**Crystals that contain gallium: bulk modulus, mean nearest-neighbour distance and Poisson's ratio**

The table lists the bulk modulus, mean nearest-neighbour distance and Poisson's ratio of 15 crystals that contain gallium, calculated with PBE+D3(BJ) in the unnamed code.

| crystal | structure | bulk modulus (GPa) | mean nearest-neighbour distance (Å) | Poisson's ratio |
|---|---|---|---|---|
| Ga2TeSe | P-6m2 | 29 | 2.5114 | 0.232 |
| AlGaTe2 | P3m1 | 26 | 2.5765 | 0.236 |
| Ga4TeSe2S | P3m1 | 30 | 2.4669 | 0.236 |
| Ga4Te3Se | P-3m1 | 27 | 2.5362 | 0.241 |
| Ga4Te3Se | P-6m2 | 27 | 2.5361 | 0.242 |
| Ga2SeS | P-3m1 | 33 | 2.4078 | 0.243 |
| Ga2SeS | P-6m2 | 33 | 2.4067 | 0.244 |
| Al2GaIn3Se6 | Cm | 29 | 2.5641 | 0.255 |
| Ga4Te2SeS | P3m1 | 30 | 2.4945 | 0.255 |
| GaIn3Te2Se2 | P3m1 | 26 | 2.6963 | 0.260 |
| GaInSe2 | P-3m1 | 28 | 2.5706 | 0.261 |
| AlGa2Tl3TeSe5 | Cm | 27 | 2.5271 | 0.262 |
| GaIn3Se3S | P3m1 | 28 | 2.5852 | 0.264 |
| GaIn3Se4 | P3m1 | 27 | 2.6153 | 0.268 |
| GaAgO2 | P4/mmm | 111 | 2.0759 | 0.400 |

Among these crystals, GaIn3Te2Se2 has the largest mean nearest-neighbour distance (2.6963 Å) and GaAgO2 the smallest mean nearest-neighbour distance (2.0759 Å). A larger mean nearest-neighbour distance is, for most entries, accompanied by a lower bulk modulus. Compared with AlGa2Tl3TeSe5, Al2GaIn3Se6 combines a larger mean nearest-neighbour distance (2.5641 Å versus 2.5271 Å) with a higher bulk modulus (29 GPa versus 27 GPa), contrary to the tendency stated above.